Below are the mean nearest-neighbour distance and maximum atomic spin moment of 11 crystals of space group R32, obtained from PBE calculations in VASP.

```
crystal,mean nearest-neighbour distance (Å),max. spin moment of an atom (μB)
LiMnC2O6,1.4692,3.849
LiVC2O6,1.4701,1.847
Co3Au3O8,1.9176,1.248
CrCoO3,1.9379,2.543
HfFe2PbO6,2.0147,2.953
LaSc2FeO6,2.0209,3.917
BaHfFe2O6,2.0234,3.123
SrHfTi2O6,2.0247,0.647
ScFeO3,2.0301,4.017
LaYFe2O6,2.0378,2.753
Mn2FeTe3,2.7083,3.606
```

No consistent trend links the maximum atomic spin moment to the mean nearest-neighbour distance here.